Listed are 10 films that contain oxygen together with their minimum direct gap, ionisation energy and mean nearest-neighbour distance. The values were calculated in VASP with HSE06.

```
crystal          crystal structure    film  minimum direct gap (eV)  ionisation energy (eV)  mean nearest-neighbour distance (Å)
SrGeTeO6(11-20)               P312   5.1 Å                    3.898                    7.10                                 1.87
La2O3(10-11)                 P-3m1  11.8 Å                    2.013                    2.81                                 2.28
TaNO(110)                   P2_1/c   3.5 Å                    2.937                    6.37                                 1.91
Ta2ZnO6(001)              P4_2/mnm   4.6 Å                    2.317                    9.03                                 1.86
KTlO(010)                     C2/m   5.4 Å                    1.526                    3.58                                 2.33
GaSiO3(10-10)                P-31m   8.1 Å                    4.570                    8.20                                 1.73
ZrGeO4(101)                 I4_1/a   8.8 Å                    5.209                    7.16                                 1.81
In2O3(0001)                   R-3c   9.7 Å                    2.867                    7.08                                 2.07
SnO2(101)                   rutile   8.0 Å                    2.246                    8.26                                 2.02
CaAl2O4(010)                P2_1/m   5.7 Å                    5.185                    6.37                                 1.92
```

Crystals with a larger mean nearest-neighbour distance tend, on the whole, to have a smaller minimum direct gap. An exception is CaAl2O4(010) compared with Ta2ZnO6(001): its mean nearest-neighbour distance is larger, 1.92 Å against 1.86 Å, yet its minimum direct gap, 5.185 eV, is larger than the 2.317 eV of Ta2ZnO6(001). TaNO(110) and CaAl2O4(010) have nearly the same mean nearest-neighbour distance, 1.91 Å and 1.92 Å, yet differ clearly in minimum direct gap, with 2.937 eV against 5.185 eV. The largest minimum direct gap in the table belongs to ZrGeO4(101) (5.209 eV), the smallest to KTlO(010) (1.526 eV).